Volume per atom, density and net spin moment per atom of crystals that contain manganese

The data set contains 12 crystals that contain manganese. For each, the volume per atom, density and net spin moment per atom were calculated with r2SCAN, using the unnamed plane-wave code.

| crystal | structure | volume per atom (Å³) | density (g/cm³) | net moment per atom (μB) |
|---|---|---|---|---|
| Mn2GaAgTe4 | I-42m | 31.3 | 5.29 | 1.2 |
| MnIn2F4 | I4/mmm | 17.2 | 4.96 | 0.7 |
| Mn3Ge2Sn | P6/mmm | 16.2 | 7.34 | 1.1 |
| MnGaPt2 | Heusler | 14.8 | 14.45 | 1.1 |
| Mn5Al4Ga | P4/mmm | 13.9 | 5.42 | 1.6 |
| MnFeNiPt | Pmm2 | 13.2 | 11.44 | 0.0 |
| MnAlRu2 | Heusler | 13.1 | 8.97 | 0.5 |
| La2MnCdO6 | R-3 | 12.9 | 6.96 | 0.3 |
| MnZnNiRh | Pmmm | 12.9 | 9.10 | 1.1 |
| Mn2As2O7 | C2/m | 12.6 | 4.44 | 0.9 |
| MnNi2P | Heusler | 11.3 | 7.46 | 1.1 |
| BaCaMn2O6 | P4/mmm | 11.2 | 5.70 | 0.6 |

The density does not follow the net spin moment per atom in any evident way within this set. Of the crystals listed, MnGaPt2 has the highest density (14.45 g/cm³) and Mn2As2O7 the lowest (4.44 g/cm³). For the 3 crystals that contain oxygen, the density averages 5.70 g/cm³. The other crystals average 8.27 g/cm³.